Below are ionisation energy, minimum direct gap and electron affinity for 10 films that contain titanium. They come from calculations with HSEsol, carried out in VASP. Structural relaxation was done beforehand with PBEsol.

```json
[
  {"crystal": "TiSiC2(11-20)", "crystal structure": "P3m1", "film": "9.7 Å", "ionisation energy (eV)": 4.70, "minimum direct gap (eV)": 1.75, "electron affinity (eV)": 2.96},
  {"crystal": "TiSiN2O(010)", "crystal structure": "Cc", "film": "11.6 Å", "ionisation energy (eV)": 6.07, "minimum direct gap (eV)": 3.12, "electron affinity (eV)": 2.94},
  {"crystal": "TiGeO4(100)", "crystal structure": "Pmn2_1", "film": "5.8 Å", "ionisation energy (eV)": 9.17, "minimum direct gap (eV)": 4.59, "electron affinity (eV)": 4.58},
  {"crystal": "TiSiO4(010)", "crystal structure": "Cmmm", "film": "9.5 Å", "ionisation energy (eV)": 8.47, "minimum direct gap (eV)": 1.94, "electron affinity (eV)": 6.53},
  {"crystal": "TiGe2O6(001)", "crystal structure": "C2", "film": "11.6 Å", "ionisation energy (eV)": 9.62, "minimum direct gap (eV)": 5.34, "electron affinity (eV)": 4.34},
  {"crystal": "Sr2TiO4(001)", "crystal structure": "I4/mmm", "film": "12.5 Å", "ionisation energy (eV)": 5.13, "minimum direct gap (eV)": 3.60, "electron affinity (eV)": 1.62},
  {"crystal": "Ti4SeO7(100)", "crystal structure": "–", "film": "12 Å, Se at the surface", "ionisation energy (eV)": 7.17, "minimum direct gap (eV)": 2.52, "electron affinity (eV)": 4.96},
  {"crystal": "HfTiO4(010)", "crystal structure": "P2_1/m", "film": "5.8 Å", "ionisation energy (eV)": 8.76, "minimum direct gap (eV)": 5.77, "electron affinity (eV)": 2.99},
  {"crystal": "ZrTiO4(100)", "crystal structure": "I-4m2", "film": "7.8 Å", "ionisation energy (eV)": 7.89, "minimum direct gap (eV)": 4.86, "electron affinity (eV)": 3.32},
  {"crystal": "TiO2(10-11)", "crystal structure": "P6_222", "film": "7.8 Å", "ionisation energy (eV)": 9.03, "minimum direct gap (eV)": 5.16, "electron affinity (eV)": 4.02}
]
```

Of all entries, HfTiO4(010) shows the largest minimum direct gap (5.77 eV) and TiSiC2(11-20) the smallest (1.75 eV). There is a tendency for minimum direct gap and ionisation energy to go up together, with some exceptions.

The tendency does not hold for Sr2TiO4(001) and TiSiO4(010). Although Sr2TiO4(001) has the larger minimum direct gap, 3.60 eV compared with 1.94 eV, its ionisation energy of 5.13 eV is lower than the 8.47 eV of TiSiO4(010). Averaged over the 3 crystals that contain silicon, the minimum direct gap is 2.27 eV. For the rest it is 4.55 eV.